For 10 crystals of three elements we calculated maximum zone-centre phonon frequency without LO shift, elastic constant C12 and density with MACE-MPA-0, using MACE, and collected the results in the table. Unlike the other columns, the mean atomic mass comes from the formula and was not calculated.

| crystal | max. phonon at Γ, no LO shift (cm⁻¹) | C12 (GPa) | density (g/cm³) | mean atomic mass (u) |
|---|---|---|---|---|
| Rb4SeS4 (P-43m) | 299 | 6.93 | 2.827 | 61 |
| Al7GaCu4 (R3m) | 267 | 64.44 | 4.384 | 43 |
| AlCuO2 (P6_3/mmc) | 757 | 86.51 | 4.930 | 31 |
| Cu3Pd3Sn2 (R-3m) | 174 | 105.35 | 10.001 | 93 |
| Co3Cu2Pd (P3m1) | 250 | 123.86 | 9.322 | 68 |
| La4Hf3O12 (R-3) | 718 | 133.28 | 8.137 | 68 |
| TaCo2Cu (P3m1) | 231 | 160.16 | 11.374 | 91 |
| Fe2PtSi (F-43m) | 248 | 185.60 | 10.803 | 84 |
| ScRe6Ge6 (P6/mmm) | 273 | 191.00 | 12.765 | 123 |
| TaW6N7 (R-3) | 657 | 416.98 | 15.519 | 99 |

For the elastic constant C12, the two ends of the table are Rb4SeS4 at 6.93 GPa and TaW6N7 at 416.98 GPa. There is a tendency for the density to be higher in crystals whose elastic constant C12 is higher. Compare La4Hf3O12 with Cu3Pd3Sn2. With 133.28 GPa, La4Hf3O12 has a higher elastic constant C12 than Cu3Pd3Sn2 (105.35 GPa), and still its density of 8.137 g/cm³ is lower than that of Cu3Pd3Sn2, which is 10.001 g/cm³.